In-plane Young's modulus and maximum atomic spin moment of single layers, calculated

The table below lists in-plane Young's modulus and maximum atomic spin moment for 7 single layers. All values were calculated with PBE in SIESTA 5.4.2.

```
crystal,in-plane Young's modulus (N/m),max. spin moment of an atom (μB)
VCl3,25,2.040
MnI2,29,4.650
CoBrCl,29,2.517
VCrCl6,29,3.014
MnCl2,32,4.649
FeBrCl,37,3.590
NiBrCl,45,1.423
```

The in-plane Young's modulus of NiBrCl is the highest in the set (45 N/m). The in-plane Young's modulus of VCl3 is the lowest (25 N/m). In this table the in-plane Young's modulus and the maximum atomic spin moment show no clear relation.